# Calculated net spin moment per atom and band gap for crystals that contain lithium

The table lists net spin moment per atom and band gap for 11 crystals that contain lithium. All values were calculated with HSE06 in the unnamed code. Structure relaxation used a different method: PBEsol.

| crystal | structure | net moment per atom (μB) | band gap (eV) |
|---|---|---|---|
| LiGdSe2 | R-3m | 1.8 | 1.8 |
| LiMn2O3 | C2/c | 1.5 | 0.0 |
| LiDySe2 | R-3m | 1.2 | 0.0 |
| LiCrSO | P3m1 | 0.8 | 2.4 |
| LiVF3 | P6_3/mmc | 0.6 | 2.5 |
| Li2MnN2 | P-3m1 | 0.6 | 2.2 |
| Li12Mn4SO11 | Amm2 | 0.6 | 1.5 |
| NaLiCr2F8 | Immm | 0.5 | 5.1 |
| Li2CoCl4 | Cmmm | 0.4 | 3.9 |
| LiMn2FeO6 | R3 | 0.1 | 3.2 |
| LiVI2F | P2/m | 0.0 | 2.9 |

Sorting by band gap roughly reverses the order by net spin moment per atom. The crystals with a larger band gap mostly show a smaller net spin moment per atom. NaLiCr2F8 goes against this trend. Its band gap is larger than that of LiVI2F, 5.1 eV against 2.9 eV. Yet its net spin moment per atom is larger, 0.5 μB against 0.0 μB. The 3 crystals that contain fluorine have a mean net spin moment per atom of 0.4 μB. The others average 0.9 μB. Not all of these crystals are known to be makeable. The calculations do not settle this. Some exist only on paper.